# Crystals of four elements: elastic constant C44, basal-plane lattice thermal conductivity at 300 K and transverse speed of sound

For 11 crystals of four elements we ran PET-OMAD-S calculations in UPET. The table shows the resulting elastic constant C44, basal-plane lattice thermal conductivity at 300 K and transverse speed of sound.

| crystal | structure | C44 (GPa) | basal-plane lattice thermal conductivity at 300 K (W/(m K)) | transverse speed of sound (km/s) |
|---|---|---|---|---|
| YSc3InN5 | R3m | 110.0 | 10.47 | 4.7 |
| Sc2AlInN4 | R-3m | 96.6 | 10.25 | 4.6 |
| AlB2AsP2 | I-4m2 | 87.1 | 129.43 | 4.6 |
| Al4SbAsP2 | I-42m | 46.7 | 33.38 | 3.3 |
| AlGa2InAs4 | P-4m2 | 41.8 | 16.18 | 2.5 |
| In4SbAsP2 | I-42m | 33.2 | 14.54 | 2.2 |
| Al3In2As2P3 | R3m | 28.6 | 21.55 | 2.9 |
| GaCd2AgSe4 | I-42m | 23.9 | 2.70 | 1.7 |
| AlGaBiAs | P3m1 | 21.8 | 3.76 | 2.0 |
| AlGa3InSb5 | R3m | 21.5 | 12.51 | 2.1 |
| MgCdSeS | P3m1 | 12.5 | 8.26 | 1.9 |

If you compare pairs of crystals, the one with the higher elastic constant C44 mostly also has the higher transverse speed of sound. Not every pair follows this. For GaCd2AgSe4 the elastic constant C44 is 23.9 GPa and the transverse speed of sound is 1.7 km/s. For AlGa3InSb5 they are 21.5 GPa and 2.1 km/s. So the higher elastic constant C44 here comes with the lower transverse speed of sound.